Computed volume per atom and density of states near the Fermi level for crystals of space group Pm

Here are 20 crystals of space group Pm, each with its volume per atom and density of states near the Fermi level. The numbers come from calculations with PBE, run in CP2K.

| crystal | volume per atom (Å³) | DOS within 0.2 eV of the Fermi level (states/eV per atom) |
|---|---|---|
| Ti3VSi3Ge | 14.84 | 0.618 |
| CuAg2Sn | 18.33 | 0.293 |
| Al4Ni3Pt | 13.05 | 0.355 |
| Al5Co2Cu | 13.32 | 0.387 |
| Ti2V2Si3Sn | 15.58 | 0.741 |
| Co3Ru3WMo | 13.04 | 0.746 |
| ZrTi2NbSi4 | 15.79 | 0.463 |
| Ta2NbCN2 | 11.76 | 0.225 |
| CoPtIr2Si4 | 14.05 | 0.279 |
| Hf2TaNiSi4 | 15.57 | 0.451 |
| Al5CuPt2 | 15.08 | 0.282 |
| TiNiSiGe | 14.56 | 0.639 |
| TiNbSiGe | 15.95 | 0.593 |
| Ti3NiSi4 | 14.24 | 0.591 |
| NiPt2RuGe4 | 15.98 | 0.366 |
| ScHfCu2 | 17.38 | 0.701 |
| Ni3Ag3Sn2 | 16.36 | 0.571 |
| V2NiPtSi4 | 14.30 | 0.470 |
| NiIrSiGe | 14.27 | 0.184 |
| NbV3Si3Ge | 14.40 | 0.577 |

There is no clear link between the volume per atom and the density of states near the Fermi level in these crystals. V2NiPtSi4 and NiIrSiGe have nearly the same volume per atom, 14.30 Å³ and 14.27 Å³. Their density of states near the Fermi level differs clearly, 0.470 states/eV per atom against 0.184 states/eV per atom. The mean density of states near the Fermi level comes to 0.608 states/eV per atom for the 6 crystals that contain titanium. It comes to 0.420 states/eV per atom for all the others.

PBE usually gives volumes slightly larger than measured ones. Its densities therefore come out slightly too low.